I calculated the basal-plane product of resistivity and mean free path and maximum zone-centre phonon frequency without LO shift of 8 crystals of space group I4/mmm with PBEsol in VASP 6.6.1 and list the results in the table below.

```
crystal,basal-plane product of resistivity and mean free path (×10⁻¹⁶ Ω m²),"max. phonon at Γ, no LO shift (cm⁻¹)"
InCuAu2,8.44,163
Zr3In,10.22,197
TiAu2,21.82,228
Zr2TiN3,6.52,615
TaMo2,8.27,276
LuC2,10.81,1621
NbSi2,11.97,331
ScCu2,12.51,266
```

At the upper end of the maximum zone-centre phonon frequency without LO shift values lies LuC2 with 1621 cm⁻¹. At the lower end lies InCuAu2 with 163 cm⁻¹. Sorting the crystals by maximum zone-centre phonon frequency without LO shift reveals no clear pattern in the basal-plane product of resistivity and mean free path.